## Outward shift of the neighbours and maximum shift of a host atom across rhenium vacancies

The outward shift of the neighbours and maximum shift of a host atom shown below for 10 rhenium vacancies were calculated with PBEsol, with every run done in VASP.

| crystal | crystal structure | defect | mean outward shift of neighbours (Å) | max. shift of a host atom (Å) |
|---|---|---|---|---|
| ReO3 | ReO3 type | Re vacancy, cell of 31 atoms | 0.100 | 0.100 |
| ReWO6 | P4/mmm | Re vacancy, cell of 31 atoms | 0.055 | 0.218 |
| VReB4 | P-6m2 | Re vacancy, cell of 23 atoms | 0.020 | 0.033 |
| Re3As2S3 | P-62m | Re vacancy, cell of 23 atoms | 0.016 | 0.106 |
| Ti2ReB2 | P4/mbm | Re vacancy, cell of 29 atoms | -0.004 | 0.102 |
| Ru3Re | P6_3/mmc | Re vacancy, cell of 23 atoms | -0.009 | 0.044 |
| Re | hcp | Re vacancy, cell of 35 atoms | -0.024 | 0.037 |
| RuRe | R-3m | Re vacancy, cell of 31 atoms | -0.051 | 0.058 |
| ReMoTe2S2 | Imm2 | Re vacancy, cell of 23 atoms | -0.122 | 0.187 |
| Re2MoO9 | Cmmm | Re vacancy, cell of 23 atoms | -0.143 | 0.686 |

The outward shift of the neighbours and the maximum shift of a host atom appear to vary independently here. The outward shift of the neighbours ranges from -0.143 Å for the Re vacancy in Re2MoO9 to 0.100 Å for the Re vacancy in ReO3.